For 16 crystals of space group R3m, the mean nearest-neighbour distance, density and formation energy were calculated with PBEsol using VASP and are given below. The column with the mean atomic mass follows from the formula alone.

| crystal | mean atomic mass (u) | mean nearest-neighbour distance (Å) | density (g/cm³) | formation energy (eV/atom) |
|---|---|---|---|---|
| MgGa4CdO8 | 38.83 | 1.95 | 5.90 | -1.949 |
| Al7P3N4 | 24.13 | 2.03 | 2.83 | -0.781 |
| BSbAsP | 59.62 | 2.14 | 5.48 | -0.009 |
| AlCuS2 | 38.66 | 2.23 | 3.52 | -0.734 |
| In3B2As5 | 74.07 | 2.33 | 5.57 | 0.211 |
| Sb3AsS3 | 76.63 | 2.34 | 4.59 | -0.066 |
| SiGe | 50.36 | 2.40 | 3.94 | 0.018 |
| Si6Ge7Sn | 56.83 | 2.41 | 4.26 | 0.046 |
| ZnCoSi2As2 | 55.05 | 2.42 | 5.73 | 0.026 |
| Nb2Co9W | 75.00 | 2.45 | 10.96 | -0.200 |
| Ta2Co9W | 89.68 | 2.45 | 13.08 | -0.234 |
| TiRe3Te4S4 | 103.76 | 2.47 | 8.02 | -0.548 |
| Zn2AuPtGe2 | 111.34 | 2.56 | 10.32 | -0.235 |
| Hg2AsI | 150.75 | 2.68 | 7.49 | -0.129 |
| Al2Ga3Bi2Sb3 | 104.64 | 2.68 | 5.80 | -0.022 |
| Pb5Te2Se2S | 148.12 | 3.06 | 8.28 | -0.466 |

Crystals with a larger mean nearest-neighbour distance mostly have a higher mean atomic mass as well. The tendency fails for SiGe and BSbAsP. Although SiGe has the larger mean nearest-neighbour distance, 2.40 Å against 2.14 Å, its mean atomic mass of 50.36 u is lower than the 59.62 u of BSbAsP. Among these crystals, the mean nearest-neighbour distance is largest for Pb5Te2Se2S, at 3.06 Å, and smallest for MgGa4CdO8, at 1.95 Å.